# Minimum direct gap, ionisation energy and mean nearest-neighbour distance in films that contain potassium, calculated values

The table lists the minimum direct gap, ionisation energy and mean nearest-neighbour distance of 15 films that contain potassium, calculated with PBEsol in VASP 6.6.1.

```
crystal	crystal structure	film	minimum direct gap (eV)	ionisation energy (eV)	mean nearest-neighbour distance (Å)
CsK2I3(110)	–	10 Å, K at the surface	2.908	5.228	3.715
K3Sb(110)	Fm-3m	11.9 Å	0.422	2.667	3.507
K2S(111)	antifluorite	12.7 Å	2.267	3.266	3.174
KSr2AsI2(11-20)	P-6m2	9.0 Å	0.793	3.217	3.155
RbKCl2(110)	–	9 Å, Rb at the surface	4.402	5.635	3.092
KCdSb(100)	P4/nmm	11.9 Å	0.154	3.337	3.078
CsK3Na2Br6(11-20)	–	7 Å, Na at the surface	3.837	5.992	3.026
K2Na4S3(111)	–	11 Å, K at the surface	1.493	2.358	2.853
KHgS(001)	C2/m	21.3 Å	1.163	3.043	2.819
KMgAs(11-20)	P6_3mc	8.9 Å	0.710	2.693	2.802
Cs2RbKS6(010)	Cm	15.3 Å	1.394	4.473	2.548
K2S3(100)	Cmc2_1	7.1 Å	1.687	4.676	2.484
K2HgO2(110)	I4/mmm	8.3 Å	2.245	4.206	2.230
KTi2AlO6(110)	Amm2	6.4 Å	0.572	3.932	1.837
KCSN(010)	Pbcm	16.4 Å	4.144	5.942	1.719
```

The minimum direct gap and the ionisation energy mostly rise together across the table. K2Na4S3(111) runs against this: its minimum direct gap is larger than that of KCdSb(100) (1.493 eV against 0.154 eV), yet its ionisation energy is lower (2.358 eV against 3.337 eV). At 5.992 eV, the ionisation energy of CsK3Na2Br6(11-20) is the highest in the table. That of K2Na4S3(111), at 2.358 eV, is the lowest. Crystals that contain caesium, 3 in number, average 5.231 eV in ionisation energy. The remaining ones average 3.748 eV.